# Computed mean nearest-neighbour distance, band gap and density across crystals of three elements

For 9 crystals of three elements, the mean nearest-neighbour distance, band gap and density shown below come from calculations with PBE0, run in VASP.

```
crystal,structure,mean nearest-neighbour distance (Å),band gap (eV),density (g/cm³)
AlCuTe2,I-42d,2.6126,2.8,5.189
ScInN2,P-4m2,2.1175,3.0,5.217
AlAgTe2,I-42d,2.6726,2.7,5.271
GaCuSe2,I-42d,2.4279,2.0,5.469
HgPbS2,P-4m2,2.6535,1.9,6.395
AlAuTe2,I-42d,2.6623,1.8,6.655
Sb2SeO2,I4/mmm,2.4242,1.1,7.093
Pb4TeSe3,Cmmm,3.0926,1.2,8.113
Bi2SeO2,I4/mmm,2.5033,1.8,9.554
```

Bi2SeO2 tops the list for density with 9.554 g/cm³, while AlCuTe2 comes last with 5.189 g/cm³. As a rule, the density falls as the band gap rises in this table. Not every pair fits. With a band gap of 1.8 eV, Bi2SeO2 is ahead of Sb2SeO2 at 1.1 eV, but its density of 9.554 g/cm³ is higher than the 7.093 g/cm³ of Sb2SeO2. Along AlCuTe2 5.189 g/cm³, AlAgTe2 5.271 g/cm³, AlAuTe2 6.655 g/cm³, with a single element moving down its group, the density goes up without a break.